Crystals of space group Cm: calculated mean nearest-neighbour distance, bulk modulus and Young's modulus

Each of the 19 crystals of space group Cm in the table was calculated with PBE in VASP, and the columns give the resulting mean nearest-neighbour distance, bulk modulus and Young's modulus.

| crystal | mean nearest-neighbour distance (Å) | bulk modulus (GPa) | Young's modulus (GPa) |
|---|---|---|---|
| MgZnCd2Te4 | 2.7621 | 36.6 | 38.82 |
| Cs2Rb2Se3S3 | 2.7384 | 11.1 | 14.54 |
| Al2GaInSb4 | 2.7105 | 44.7 | 65.45 |
| Mg6SbAs3 | 2.6959 | 40.5 | 39.26 |
| Cd4TeSe2S | 2.6537 | 43.4 | 39.05 |
| Cd3TeSeS | 2.6424 | 43.8 | 40.37 |
| AlIn4As5 | 2.6159 | 53.1 | 70.48 |
| Al2InSb2As | 2.5999 | 49.2 | 70.01 |
| AlGaSbAs | 2.5410 | 54.3 | 82.29 |
| Mg3ZnSe4 | 2.5399 | 47.5 | 46.86 |
| Al3Ga2Sb2As3 | 2.5214 | 55.9 | 85.59 |
| Zn2CdHgS4 | 2.4136 | 58.1 | 59.04 |
| Zn4TeS3 | 2.4012 | 59.2 | 72.77 |
| Al4GaAsP4 | 2.3926 | 78.5 | 115.90 |
| Zn3Be3Se2S4 | 2.1895 | 74.3 | 105.11 |
| Sc2AlInN4 | 2.1731 | 195.4 | 305.47 |
| Sc2AlGaN4 | 2.1225 | 197.9 | 305.28 |
| YAlGaN3 | 1.9802 | 154.8 | 175.04 |
| Y2SiGeO7 | 1.7952 | 127.8 | 137.66 |

The mean nearest-neighbour distance generally runs against the bulk modulus: a higher bulk modulus mostly comes with a smaller mean nearest-neighbour distance. The tendency does not hold for Al2GaInSb4 and Cd4TeSe2S. With 44.7 GPa against 43.4 GPa, Al2GaInSb4 leads in bulk modulus, while its mean nearest-neighbour distance of 2.7105 Å is larger than the 2.6537 Å of Cd4TeSe2S. Likewise, AlIn4As5 has a higher bulk modulus than Mg3ZnSe4, with 53.1 GPa against 47.5 GPa, and yet the mean nearest-neighbour distance of AlIn4As5, at 2.6159 Å, is larger than the value of 2.5399 Å for Mg3ZnSe4. A mean bulk modulus of 182.7 GPa holds for the 3 crystals that contain nitrogen, and a mean of 54.9 GPa for all others.